Ran 16 crystals that contain ruthenium in GPAW 26.7.0 with LDA. The table lists the resulting density of states near the Fermi level and mean nearest-neighbour distance. Not computed: mean atomic mass. It is fixed by the formula.

| crystal | structure | DOS within 0.2 eV of the Fermi level (states/eV per atom) | mean atomic mass (u) | mean nearest-neighbour distance (Å) |
|---|---|---|---|---|
| HfRu | CsCl type | 0.228 | 139.78 | 2.7554 |
| Al3NiRhRu | P4mm | 0.258 | 57.27 | 2.5103 |
| RuWSi4 | C2/m | 0.336 | 66.21 | 2.5464 |
| PdIrRuSi6 | P3m1 | 0.354 | 63.14 | 2.4169 |
| RuSnPb2O6 | P4/mmm | 0.422 | 73.02 | 2.1216 |
| Al3CoNiRu | P3m1 | 0.449 | 49.94 | 2.4518 |
| CaRu2Ge2 | I4/mmm | 0.473 | 77.50 | 2.5648 |
| RuW | Cmmm | 0.486 | 142.45 | 2.6016 |
| Al3NiCuRu | P3m1 | 0.497 | 50.71 | 2.4858 |
| RuO2 | rutile | 0.560 | 44.36 | 1.9079 |
| RuWN | P4/nmm | 0.666 | 99.64 | 2.2754 |
| AlRu | NiAs type | 0.695 | 64.03 | 2.5487 |
| RuW | WC type | 0.781 | 142.45 | 2.7027 |
| IrRu | P4/mmm | 0.855 | 146.64 | 2.6620 |
| NiIrRu2 | P-6m2 | 0.999 | 113.26 | 2.5465 |
| PdRuGe | P4/nmm | 1.220 | 93.37 | 2.4309 |

Mean nearest-neighbour distance runs from 1.9079 Å for RuO2 up to 2.7554 Å for HfRu. Trend: higher mean atomic mass, larger mean nearest-neighbour distance. It holds for most rows, not all. One case that does not fit: RuSnPb2O6 against Al3NiCuRu. The mean atomic mass of RuSnPb2O6 is higher (73.02 u against 50.71 u). Its mean nearest-neighbour distance is smaller (2.1216 Å against 2.4858 Å).

These calculations do not show whether all of these crystals can be made. Some exist only on paper.